So far, 11 point defects in crystals that contain magnesium have been calculated with SevenNet-0 in SevenNet, and their distance to the site's neighbours and change in volume per atom are listed in the table.

| crystal | crystal structure | defect | mean distance to neighbours (Å) | change in volume (%) |
|---|---|---|---|---|
| SrMg2As2 | P-3m1 | Li-doped, −3% biaxial strain in the (0001) plane, cell of 30 atoms | 2.684 | −0.18 |
| YbMg2BiSb | P3m1 | 25% K | 3.431 | 3.40 |
| La2MgHfO6 | P2_1/c | 8.33% N | 2.300 | 1.19 |
| MgZn2CdO4 | P3m1 | F-doped, cell of 32 atoms | 2.232 | 1.91 |
| LiMg3Ag4 | Im-3m | Mn-doped, cell of 32 atoms | 2.829 | −0.59 |
| Mg3PbTe2Se2 | R3m | Cu-doped, cell of 32 atoms | 2.810 | −1.01 |
| Mg2ZnCdS4 | I-42m | Mn-doped, +1.2% biaxial strain in the (001) plane, cell of 32 atoms | 2.427 | 0.34 |
| MgTe | zinc blende | Bi-doped, cell of 32 atoms | 2.863 | 0.71 |
| MgZn5O6 | P31m | F-doped, cell of 36 atoms | 2.211 | 1.65 |
| Mg3SeO2 | P-3m1 | N-doped, cell of 24 atoms | 2.176 | −0.26 |
| MgMnO2 | C2/m | Cr-doped, cell of 32 atoms | 2.230 | −0.36 |

For change in volume per atom, the range runs from −1.01 % for Cu-doped Mg3PbTe2Se2 up to 3.40 % for YbMg2BiSb with 25% K. Here, change in volume per atom seems unrelated to distance to the site's neighbours. Although F-doped MgZn2CdO4 and Cr-doped MgMnO2 have nearly the same distance to the site's neighbours (2.232 Å and 2.230 Å), their changes in volume per atom differ clearly, at 1.91 % and −0.36 %.